# Results for outward shift of the neighbours and maximum shift of a host atom of point defects in crystals that contain oxygen

The outward shift of the neighbours and maximum shift of a host atom of 16 point defects in crystals that contain oxygen were calculated with rigid-ion Morse by means of LAMMPS. The values are reported in the table below.

| crystal | crystal structure | defect | mean outward shift of neighbours (Å) | max. shift of a host atom (Å) |
|---|---|---|---|---|
| ScAl3O6 | P-3m1 | Sc-on-Al antisite (5-fold site), cell of 40 atoms | 0.1 | 0.169 |
| Si3GeO8 | Immm | Ge-on-Si antisite (site 2 of 2), cell of 36 atoms | 0.0 | 0.047 |
| MgMnO2 | C2/m | Mn-on-Mg antisite, cell of 32 atoms | 0.0 | 0.036 |
| Si2GeSnO8 | C2/m | Ge-on-Si antisite, cell of 36 atoms | 0.0 | 0.142 |
| MgZn7O8 | Amm2 | Mg-on-Zn antisite (site 3 of 4), cell of 32 atoms | 0.0 | 0.026 |
| Mg2Zn3O5 | R3m | Mg-on-Zn antisite (site 1 of 3), cell of 30 atoms | 0.0 | 0.024 |
| MgZn3O4 | I-42m | Mg-on-Zn antisite (site 1 of 2), cell of 32 atoms | 0.0 | 0.023 |
| MgZnO2 | R-3m | Mg-on-Zn antisite, −1.5% biaxial strain in the (0001) plane, cell of 28 atoms | 0.0 | 0.015 |
| Mg2ZnO3 | P-3m1 | Mg-on-Zn antisite, cell of 48 atoms | 0.0 | 0.014 |
| CrFeO3 | R-3 | Cr-on-Fe antisite, cell of 40 atoms | 0.0 | 0.007 |
| Mg2Zn5O7 | R3m | Zn-on-Mg antisite (site 1 of 2), cell of 42 atoms | 0.0 | 0.025 |
| MgZn2O3 | Cm | Zn-on-Mg antisite (site 2 of 2), cell of 36 atoms | 0.0 | 0.024 |
| SiGe3O8 | P2 | Si-on-Ge antisite (site 3 of 3), cell of 24 atoms | 0.0 | 0.072 |
| SiGeSn2O8 | P2/m | Si-on-Ge antisite, cell of 48 atoms | 0.0 | 0.222 |
| SiGeO4 | Pmn2_1 | Si-on-Ge antisite, cell of 48 atoms | 0.0 | 0.046 |
| Si2GeO6 | C2 | Si-on-Ge antisite, cell of 36 atoms | -0.1 | 0.133 |

When the entries are compared, no systematic connection is found between the maximum shift of a host atom and the outward shift of the neighbours. Of all entries, the maximum shift of a host atom of the Si-on-Ge antisite in SiGeSn2O8 is the largest, with 0.222 Å. The maximum shift of a host atom of the Cr-on-Fe antisite in CrFeO3 is the smallest, with 0.007 Å.